## Results for single layers: density of states near the Fermi level and net spin moment per atom

Below are 6 single layers with their density of states near the Fermi level and net spin moment per atom, as calculated in the unnamed code with r2SCAN+rVV10.

| crystal | DOS within 0.2 eV of the Fermi level (states/eV per atom) | net moment per atom (μB) |
|---|---|---|
| FeCl2 | 0.7 | 1.33 |
| CrCuBr4 | 0.6 | 0.56 |
| CrSe2 | 0.6 | 0.78 |
| CrGa2S4 | 0.5 | 0.55 |
| MnGeTe3 | 0.5 | 0.80 |
| CrTe2 | 0.4 | 0.84 |

In this table the net spin moment per atom and the density of states near the Fermi level do not seem to be related in any clear way. Of all crystals in the table, FeCl2 has the largest net spin moment per atom (1.33 μB) and CrGa2S4 the smallest net spin moment per atom (0.55 μB).